### Values of band gap and volume per atom calculated for crystals that contain oxygen

For 9 crystals that contain oxygen, the band gap and volume per atom were calculated with r2SCAN. The calculations were performed with the unnamed code, and the results are collected in the table. The mean atomic mass is not a calculated quantity. It follows directly from the chemical formula.

```
crystal    structure  band gap (eV)  mean atomic mass (u)  volume per atom (Å³)
YAuO2       P6_3/mmc           3.07                  79.5                16.498
CdO         P4_2/mmc           0.00                  64.2                15.964
YAgO2           R-3m           2.86                  57.2                16.490
Sr2TaGaO6       I4/m           4.61                  52.2                12.258
SrMn2BiO6       I4mm           0.00                  50.2                11.600
SrCu2O3         Pmmn           0.00                  43.8                13.187
ZrHfSi2O8       Cmmm           2.18                  37.8                10.214
CaCo2O4         Pnma           1.28                  31.7                 9.294
LiAlO2         I-42d           5.91                  16.5                10.063
```

With 16.498 Å³, YAuO2 has the largest volume per atom of all crystals in the table, whereas the volume per atom of CaCo2O4 is smallest, at 9.294 Å³. The volumes per atom and mean atomic masses in the table are broadly correlated: crystals with a larger volume per atom mostly show a higher mean atomic mass. An exception to this trend is YAgO2: its volume per atom is larger than that of CdO (16.490 Å³ vs 15.964 Å³), yet its mean atomic mass is lower (57.2 u vs 64.2 u).